### Calculated bulk modulus and Young's modulus for crystals that contain arsenic

This table covers 18 crystals that contain arsenic. Their bulk modulus and Young's modulus come from rev-vdW-DF2 calculations run in VASP.

| crystal | structure | bulk modulus (GPa) | Young's modulus (GPa) |
|---|---|---|---|
| As2O3 | Fd-3m | 14.3 | 26.3 |
| Sn2AsBr | Pmn2_1 | 22.5 | 36.2 |
| AsP | Cmc2_1 | 34.1 | 52.6 |
| InBAsN | Amm2 | 68.2 | 54.9 |
| As2Te2Se | R-3m | 38.2 | 60.6 |
| AsP5 | Cm | 33.4 | 61.9 |
| As4Se3 | R-3m | 47.1 | 72.7 |
| AsN | Cmc2_1 | 39.7 | 78.2 |
| AlBAsN | Amm2 | 89.0 | 81.2 |
| As3P | R-3m | 49.8 | 82.9 |
| AlGaSbAs | Pmm2 | 56.1 | 82.9 |
| GaBAsN | Amm2 | 85.5 | 87.2 |
| BAs | P-6m2 | 60.3 | 96.0 |
| GaBAsN | P-6m2 | 69.0 | 102.8 |
| AsP | R3m | 56.0 | 106.6 |
| B3AsN2 | Cm | 138.9 | 207.7 |
| AlBAsN | R3m | 147.7 | 252.2 |
| BAs | zinc blende | 134.1 | 282.2 |

The bulk modulus and the Young's modulus mostly rise together across the table. The tendency fails for AlBAsN (Amm2) and AsP (R3m). Although AlBAsN (Amm2) has the higher bulk modulus, 89.0 GPa against 56.0 GPa, its Young's modulus of 81.2 GPa is lower than the 106.6 GPa of AsP (R3m).